The table below lists the work function and mean nearest-neighbour distance of 20 films that contain silver, calculated with LDA in VASP.

| crystal | crystal structure | film | work function (eV) | mean nearest-neighbour distance (Å) |
|---|---|---|---|---|
| Ag3Sn(100) | Pmmn | 4.7 Å | 4.78 | 2.873 |
| InAg3Bi2(100) | – | 7 Å, Bi at the surface | 4.42 | 2.817 |
| Ti2Ag(001) | I4/mmm | 6.0 Å | 4.35 | 2.803 |
| InCdAg(110) | Fmmm | 7.0 Å | 4.45 | 2.795 |
| InAg2(11-20) | R3m | 9.1 Å | 4.36 | 2.756 |
| AgAuSnPb(10-10) | – | 7 Å, Pb at the surface | 4.14 | 2.755 |
| AgAuSn2(10-10) | – | 7 Å, Sn at the surface | 4.47 | 2.734 |
| LiAg3(100) | I4/mmm | 7.9 Å | 4.16 | 2.715 |
| SrAgAs(11-20) | P6_3/mmc | 6.7 Å | 4.26 | 2.712 |
| AgAuPd(001) | – | 9 Å, Au at the surface | 5.48 | 2.693 |
| AgPtMo2(001) | – | 10 Å, Ag at the surface | 5.22 | 2.688 |
| Ag2Pd(001) | – | 9 Å, Ag at the surface | 4.85 | 2.682 |
| Al2CuAg(110) | – | 8 Å, Ag at the surface | 4.56 | 2.589 |
| Li3Ag2(11-20) | – | 8 Å, Ag at the surface | 4.33 | 2.546 |
| Al4Cu2AgPd(110) | – | 8 Å, Pd at the surface | 4.74 | 2.522 |
| Al9Co5Ag6(111) | – | 11 Å, Ag at the surface | 5.13 | 2.482 |
| Al4NiCu2Ag(110) | – | 8 Å, Ni at the surface | 3.95 | 2.388 |
| AgAuSeS(11-20) | R3m | 6.0 Å | 5.54 | 2.354 |
| Ti3AgS3(0001) | P6_3/mmc | 8.9 Å | 4.12 | 2.341 |
| Ag2F(10-10) | CdI2 type | 5.0 Å | 6.26 | 2.323 |

The work function ranges from 3.95 eV for Al4NiCu2Ag(110) up to 6.26 eV for Ag2F(10-10). Knowing the work function of a crystal here tells you little about its mean nearest-neighbour distance.